Calculated formation energy, volume per atom and lattice parameter c for crystals of space group Cmcm that contain tin

The values in the following table are the formation energy, volume per atom and lattice parameter c of 10 crystals of space group Cmcm that contain tin. I obtained them from PET-OMAD-S calculations carried out in UPET 0.3.1.

| crystal | formation energy (eV/atom) | volume per atom (Å³) | c (Å) |
|---|---|---|---|
| Cu2AuSn | −0.0465 | 15.51 | 4.375 |
| SnPb2Se3 | −0.4995 | 27.76 | 6.057 |
| CaSn | −0.7038 | 29.30 | 4.318 |
| Cu2AgSn | 0.0186 | 15.29 | 4.400 |
| AgAu2Sn | −0.0732 | 18.53 | 4.998 |
| Cu2AuPdSn2 | −0.2032 | 16.95 | 5.581 |
| CsSn | −0.2531 | 46.35 | 4.490 |
| BaSn | −0.7272 | 38.18 | 4.627 |
| BaGe2Sn | −0.4207 | 26.71 | 5.132 |
| Ti3Sn | −0.3473 | 17.35 | 4.703 |

On the whole, the volume per atom is smaller where the formation energy is higher. The tendency does not hold for CsSn and SnPb2Se3: with −0.2531 eV/atom the formation energy of CsSn is higher than the −0.4995 eV/atom of SnPb2Se3, while the volume per atom of CsSn, 46.35 Å³, is larger than that of SnPb2Se3, 27.76 Å³. I compared the 3 crystals that contain copper with the remainder. Their mean formation energy is −0.0770 eV/atom, that of the others −0.4321 eV/atom. Of the crystals listed, Cu2AgSn has the highest formation energy, 0.0186 eV/atom, and BaSn the lowest, −0.7272 eV/atom.